Films with (10-10) faces: net spin moment per atom, work function and density of states near the Fermi level

For 11 films with (10-10) faces, the net spin moment per atom, work function and density of states near the Fermi level listed here come from calculations with PBEsol, carried out in GPAW 26.7.0.

```
crystal            crystal structure                    film  net moment per atom (μB)  work function (eV)  DOS within 0.2 eV of the Fermi level (states/eV per atom)
CoRh(10-10)                NiAs type                   4.5 Å                      1.28                 5.1                                                        1.3
Co2Rh(10-10)                   P-3m1                   8.9 Å                      1.24                 4.8                                                        1.3
CoPt(10-10)                     R-3m                   5.4 Å                      1.16                 5.1                                                        1.2
VPtSi(10-10)                P6_3/mmc                   3.6 Å                      0.00                 4.9                                                        1.1
Co2Cu(10-10)                   P-3m1                   6.4 Å                      1.15                 4.6                                                        1.1
Fe5Ge3Pb2(10-10)                   –  7 Å, Pb at the surface                      0.86                 4.2                                                        0.9
HfMnGe(10-10)                  P-62m                  11.3 Å                      0.68                 3.8                                                        0.9
Mn2P(10-10)                    P-62m                  15.6 Å                      1.20                 4.4                                                        0.9
Al2CoNiCu2(10-10)                  –  7 Å, Co at the surface                      0.18                 4.9                                                        0.8
CrPdSb2(10-10)                 P-3m1                   7.1 Å                      0.77                 4.7                                                        0.6
MnBi(10-10)                NiAs type                   7.3 Å                      1.78                 4.4                                                        0.5
```

Of all the crystals listed, MnBi(10-10) has the largest net spin moment per atom, namely 1.78 μB, and VPtSi(10-10) the smallest, namely 0.00 μB. Knowing the net spin moment per atom of a crystal here says little about its density of states near the Fermi level, as the two do not follow each other in any clear way.